Calculations with rSCAN in VASP give the density of states near the Fermi level and Fermi velocity shown here. The set holds 16 crystals that contain carbon. Each crystal structure was first relaxed with r2SCAN, then used in these calculations. One column is different. The mean atomic mass comes from the formula, not from the calculations.

```
crystal,structure,DOS within 0.2 eV of the Fermi level (states/eV per atom),mean atomic mass (u),mean Fermi velocity (×10⁵ m/s)
GeSnPbC,Pmm2,0.240,103,6.84
TaWC2,Pmm2,0.598,97,3.75
TaGeSnC,Pmm2,0.490,96,4.71
TaNbC2,P-6m2,0.422,74,6.27
NbGeSnC,Pmm2,0.543,74,4.22
TiWSiC,R3m,0.702,68,3.90
WSiC2,P-4m2,0.668,59,4.05
TaSiC2,P-4m2,0.499,58,4.10
SnGeSiC,Pmm2,0.247,58,8.79
ZrMoCN,R3m,0.370,53,5.00
MoSiC,I4mm,0.602,45,4.67
GeC,WC type,0.357,42,10.44
MoSiC2,P-4m2,0.685,37,3.75
NbSiC2,P-4m2,0.663,36,3.36
TiCrSiC,R3m,0.921,35,2.36
Si3C,R3m,0.155,24,6.62
```

At the top of the range is TiCrSiC, with the highest density of states near the Fermi level: 0.921 states/eV per atom. At the bottom is Si3C, with 0.155 states/eV per atom. Look at Fermi velocity and density of states near the Fermi level side by side. A higher Fermi velocity usually comes with a lower density of states near the Fermi level. One exception is TiWSiC compared with NbSiC2. The Fermi velocity of TiWSiC is higher (3.90 ×10⁵ m/s against 3.36 ×10⁵ m/s). Its density of states near the Fermi level, 0.702 states/eV per atom, is still higher than the 0.663 states/eV per atom of NbSiC2. Of the crystals listed, 5 contain germanium. On average their density of states near the Fermi level is 0.375 states/eV per atom, against 0.571 states/eV per atom for the rest. Calculations of this kind do not show whether all of these crystals can be made. Some exist only on paper.